Listed here are 8 sheets that contain sulfur with their minimum direct gap, ionisation energy and electron affinity. The values come from calculations with r2SCAN+D3(BJ), run in VASP 6.6.1. Structural relaxation preceded these calculations and was done with PBE+D3(BJ).

```
crystal	form	minimum direct gap (eV)	ionisation energy (eV)	electron affinity (eV)
SnS2	parallel, S over Sn	1.89	7.046	5.4
Bi2S3	parallel, S over S	1.38	6.489	5.2
InS	2 layers	1.87	6.354	4.5
GaInS2	4 layers	1.69	5.950	4.3
Sb4Se3S3	2 layers	1.27	5.348	4.2
Sb4Te3S3	single layer	1.06	5.342	4.5
Sb4Te4SeS	single layer	1.12	5.024	4.1
Sb2Te2S	2 layers	0.47	4.920	4.5
```

In this set the ionisation energy is highest for SnS2 (7.046 eV) and lowest for Sb2Te2S (4.920 eV). In most cases, a crystal whose ionisation energy is higher also has a larger minimum direct gap. Against the trend, Bi2S3 combines a higher ionisation energy than InS (6.489 eV versus 6.354 eV) with a smaller minimum direct gap (1.38 eV versus 1.87 eV). A mean ionisation energy of 5.159 eV holds for the 4 crystals that contain antimony. For the remaining crystals it is 6.460 eV.